Crystals that contain caesium: computed effective electron mass, density and effective hole mass

Collected here are the effective electron mass, density and effective hole mass of 14 crystals that contain caesium, as obtained from LAK calculations in VASP 6.6.1.

| crystal | structure | electron mass (mₑ) | density (g/cm³) | hole mass (mₑ) |
|---|---|---|---|---|
| Cs4GePb3Br12 | Im-3m | 0.24 | 4.44 | 0.184 |
| CsS3F | R3m | 3.87 | 2.31 | 6.229 |
| CsPbBr3 | cubic perovskite | 0.25 | 4.52 | 0.209 |
| CsGeBr3 | cubic perovskite | 0.15 | 4.21 | 0.087 |
| Cs2AgSbBr6 | Fm-3m | 0.29 | 4.41 | 0.393 |
| CsF | rock salt | 0.41 | 4.65 | 1.933 |
| CsLuS2 | R-3m | 0.46 | 5.40 | 0.598 |
| CsMgBr3 | P6_3/mmc | 0.32 | 4.01 | 1.377 |
| CsPbBr3 | Pnma | 0.74 | 4.98 | 1.610 |
| CsSnBr3 | Pnma | 0.67 | 4.28 | 1.209 |
| CsCdBrCl2 | P4/mmm | 0.26 | 4.18 | 0.620 |
| CsSnBr3 | cubic perovskite | 0.17 | 4.02 | 0.090 |
| CsSrBr3 | Pnma | 0.38 | 3.94 | 1.433 |
| CsPbF3 | R3c | 0.90 | 5.93 | 0.733 |

Among these crystals, the largest effective electron mass belongs to CsS3F (3.87 mₑ) and the smallest effective electron mass to CsGeBr3 (0.15 mₑ). On the whole, a larger effective hole mass goes with a larger effective electron mass in this table. Compared with CsPbF3, CsF has the larger effective hole mass (1.933 mₑ against 0.733 mₑ). Even so, its effective electron mass is smaller: 0.41 mₑ against 0.90 mₑ. The 3 crystals that contain fluorine have a mean effective electron mass of 1.73 mₑ, the others one of 0.36 mₑ.